### The extinction coefficient at 589 nm and volume per atom of crystals of space group I-4

The table below lists the extinction coefficient at 589 nm and volume per atom of 8 crystals of space group I-4, all calculated at the HSE06 level with VASP.

| crystal | extinction coefficient at 589 nm | volume per atom (Å³) |
|---|---|---|
| CdCu2SiTe4 | 0.446 | 28.4 |
| AlGaAu2Se4 | 0.233 | 24.4 |
| AlGaCu2Se4 | 0.103 | 22.0 |
| AlGaAg2Se4 | 0.061 | 24.9 |
| TiGeO4 | 0.000 | 21.5 |
| Zn4SiGeO8 | 0.000 | 11.9 |
| Li2AlGaSe4 | 0.000 | 23.3 |
| SiGeO4 | 0.000 | 15.8 |

Replacing one element by the one below it in the same group does not change the extinction coefficient at 589 nm in a consistent direction, as the series AlGaCu2Se4 0.103, AlGaAg2Se4 0.061, AlGaAu2Se4 0.233 shows. There is a general tendency for the extinction coefficient at 589 nm to be higher in those crystals whose volume per atom is larger. Compare AlGaAg2Se4 with AlGaAu2Se4: the volume per atom is larger for AlGaAg2Se4 (24.9 Å³, against 24.4 Å³), whereas the extinction coefficient at 589 nm is lower (0.061, against 0.233).